**Crystals of space group Pm that contain nitrogen and their lattice parameter b, band gap, volume per atom and density**

The table lists 9 crystals of space group Pm that contain nitrogen. For each crystal it gives the lattice parameter b, band gap, volume per atom and density. All values were calculated with LDA in CP2K.

```
crystal,b (Å),band gap (eV),volume per atom (Å³),density (g/cm³)
AlGa4In3N8,3.2746,0.855,12.530,6.31
Mg2ZnAl2Si3N8,3.0366,2.366,10.299,3.67
GaIn2BN4,3.1770,0.810,11.470,6.63
In6As4PN,4.1119,0.000,24.685,5.79
Al6As4PN,3.7995,0.000,19.395,3.61
ScAlGaInN4,3.2956,1.930,12.574,5.16
Ga6As4PN,3.8203,0.000,19.632,5.38
Zn3Al2Si3N8,3.0200,2.288,10.095,4.59
B2AsN,2.8256,0.000,9.840,4.66
```

The order by volume per atom and the order by lattice parameter b are identical. Every crystal keeps its place.